The density and mean nearest-neighbour distance below were calculated for 15 crystals that contain silicon with PBEsol, using Quantum ESPRESSO. The mean atomic mass is not a calculated result but follows from the formula.

| crystal | structure | density (g/cm³) | mean atomic mass (u) | mean nearest-neighbour distance (Å) |
|---|---|---|---|---|
| NaLiSi2 | Imm2 | 1.4 | 21.52 | 2.51 |
| Al4SiSN2 | I-42m | 2.7 | 24.51 | 2.06 |
| Si3SnO8 | P2 | 5.3 | 27.58 | 1.78 |
| GeSiC2 | P31m | 4.5 | 31.18 | 1.77 |
| BaSc2Si2O8 | P-3 | 3.2 | 31.65 | 1.76 |
| ZnCdSi2O6 | Cm | 5.7 | 33.00 | 1.82 |
| Ca6SiGeN2 | Fm-3m | 2.9 | 36.92 | 2.57 |
| TiCr3Si4 | R3 | 5.3 | 39.52 | 2.33 |
| ZrTi2NiSi4 | Pmm2 | 5.1 | 44.75 | 2.48 |
| V4MoSi3 | I4/mcm | 6.1 | 48.00 | 2.43 |
| HfNiSi4 | P2/c | 6.6 | 58.25 | 2.37 |
| SiPb3O8 | Immm | 8.7 | 64.81 | 1.94 |
| Si2Ge3Sn | Cc | 4.7 | 65.46 | 2.43 |
| Pd8SiGe3 | Pmm2 | 10.5 | 91.44 | 2.50 |
| Cu4SiSnTe6 | Cm | 6.0 | 97.21 | 2.56 |

- At 10.5 g/cm³, the density of Pd8SiGe3 is the highest in the table. At 1.4 g/cm³, that of NaLiSi2 is the lowest.
- Where the density is higher, the mean atomic mass is usually higher too.
- Si3SnO8 and Ca6SiGeN2 are an exception. With 5.3 g/cm³ against 2.9 g/cm³, Si3SnO8 has the higher density, yet its mean atomic mass of 27.58 u is lower than the 36.92 u of Ca6SiGeN2.
- Ca6SiGeN2 has the heavier atoms, yet it is less dense than Si3SnO8. Each atom occupies 21.4 Å³, against 8.7 Å³ in Si3SnO8, and that difference in volume decides the density.
- Similar density does not mean similar mean atomic mass: V4MoSi3 and Cu4SiSnTe6 have 6.1 g/cm³ and 6.0 g/cm³, but 48.00 u and 97.21 u.